For 11 crystals of three elements we tabulate the density of states near the Fermi level, volume per atom and formation energy. These are computed results, obtained with HSE06 using the unnamed plane-wave code.

```
crystal      structure  DOS within 0.2 eV of the Fermi level (states/eV per atom)  volume per atom (Å³)  formation energy (eV/atom)
Sr2MnO3           Immm                                                       0.08                14.711                       −2.42
Ti2TaC3           Immm                                                       0.20                10.340                       −1.00
In4NiPd         P4/mmm                                                       0.31                20.658                       −0.37
Ta3MoC4           Pmmm                                                       0.32                10.796                       −0.51
SrPdGe3           I4mm                                                       0.32                20.633                       −0.59
Hf2TaN            Cmmm                                                       0.33                16.219                       −0.81
LiInSn    half-Heusler                                                       0.39                22.728                       −0.12
BaNiIr2            R3m                                                       0.58                22.284                       −0.09
Ti2Nb4C3         P-3m1                                                       0.63                13.553                       −0.68
TiCu4Ir          F-43m                                                       0.66                12.606                       −0.13
Ti2TaW5         I4/mmm                                                       0.92                16.017                        0.04
```

The density of states near the Fermi level and the formation energy tend to rise together: a higher density of states near the Fermi level mostly goes with a higher formation energy. Compare Hf2TaN with In4NiPd. The density of states near the Fermi level is 0.33 states/eV per atom for Hf2TaN and 0.31 states/eV per atom for In4NiPd, so Hf2TaN has the higher density of states near the Fermi level, but its formation energy is lower: −0.81 eV/atom against −0.37 eV/atom. Of the crystals listed, Ti2TaW5 has the highest density of states near the Fermi level (0.92 states/eV per atom) and Sr2MnO3 the lowest (0.08 states/eV per atom).